Computed ionisation energy, electron affinity and band gap of films that contain titanium

Here are 8 films that contain titanium. For each one we give the ionisation energy, electron affinity and band gap, calculated with HSEsol in VASP. The structures used here come from an earlier relaxation with PBE.

```
crystal	crystal structure	film	ionisation energy (eV)	electron affinity (eV)	band gap (eV)
TiBrCl(100)	P4/nmm	11.5 Å	5.884	3.067	2.817
ZrTiO4(100)	I-4m2	3.9 Å	8.345	3.161	5.185
HfTiO4(010)	P2_1/m	5.5 Å	8.499	3.227	5.271
CaTi2O5(010)	Pmmn	17.6 Å	7.838	3.385	4.452
TiSiO4(100)	Pmn2_1	8.5 Å	7.449	3.705	3.743
TiPtSi(110)	half-Heusler	10.4 Å	4.516	3.977	0.538
Rb2TiCl6(111)	Fm-3m	5.9 Å	7.761	4.170	3.591
TiO2(010)	Pbca	13.9 Å	8.864	5.206	3.659
```

The band gap spans a range from 0.538 eV for TiPtSi(110) to 5.271 eV for HfTiO4(010). Compare the band gap with the ionisation energy. On the whole, a larger band gap comes with a higher ionisation energy.

Take ZrTiO4(100) and TiO2(010). The band gap of ZrTiO4(100) is larger, 5.185 eV against 3.659 eV. But its ionisation energy is lower, 8.345 eV against 8.864 eV. The 5 crystals that contain oxygen have a mean band gap of 4.462 eV. For the others the mean is 2.315 eV.